# Properties of crystals of space group Im-3m that contain arsenic: density and lattice parameter a

Listed here are 17 crystals of space group Im-3m that contain arsenic with their density and lattice parameter a. The values were calculated with PBE, using VASP 6.6.1. The column of mean atomic mass is fixed by the formula of each crystal and is not a computed result.

```
crystal,mean atomic mass (u),density (g/cm³),a (Å)
Si6As,35,2.25,7.11
Ca3As,49,2.32,6.53
Al4As,37,2.81,6.00
Sc3As,52,3.68,5.74
Si3As,40,3.86,5.15
As4S,66,5.10,6.00
GaAs4,74,5.49,6.07
B3As4,47,5.60,5.82
ZrB3As4,53,5.88,6.21
Sn4As,110,5.90,6.76
As4Te3,97,6.37,7.09
InAs3,85,6.41,5.60
In3As,105,6.53,5.97
HfAs3,101,7.86,5.54
Pb4As,181,8.57,7.05
Ta3As4,120,10.75,6.38
Pt4As,171,15.62,5.67
```

The lattice parameter a and the density show no clear relation in this table. The lattice parameters a of Si6As and Pb4As, 7.11 Å and 7.05 Å, are nearly equal, whereas their densities, 2.25 g/cm³ and 8.57 g/cm³, are distinctly apart. The lattice parameter a ranges from 5.15 Å for Si3As to 7.11 Å for Si6As.